Using the unnamed code with HISS, we computed the maximum zone-centre phonon frequency without LO shift and Fermi velocity of 15 crystals of two elements. The table summarizes the results.

```
crystal               max. phonon at Γ, no LO shift (cm⁻¹)  mean Fermi velocity (×10⁵ m/s)
MnN (zinc blende)                                      561                            1.84
MgZr3 (I4/mmm)                                         265                            2.94
Zr3Ag (I4/mmm)                                         193                            3.21
HgS (rock salt)                                         85                            4.73
TiCu (P4/nmm)                                          331                            4.90
PtRh2 (Immm)                                           187                            5.38
Cu2Ir (CdI2 type)                                      240                            5.41
NbTe (NiAs type)                                       208                            5.54
CoN (zinc blende)                                      702                            5.69
NbSe (NiAs type)                                       247                            6.43
NbRh3 (Cu3Au type)                                     247                            7.39
NbS (NiAs type)                                        399                            7.57
NbAu3 (P4/mmm)                                         202                            7.80
ZrN (rock salt)                                        522                           12.17
In2Ag (antifluorite)                                   128                           15.21
```

In this set, the Fermi velocity is highest for In2Ag (15.21 ×10⁵ m/s) and lowest for MnN (1.84 ×10⁵ m/s). Within this set, Fermi velocity and maximum zone-centre phonon frequency without LO shift appear unrelated. Down the group, the Fermi velocity falls at every step: NbS 7.57 ×10⁵ m/s, NbSe 6.43 ×10⁵ m/s, NbTe 5.54 ×10⁵ m/s.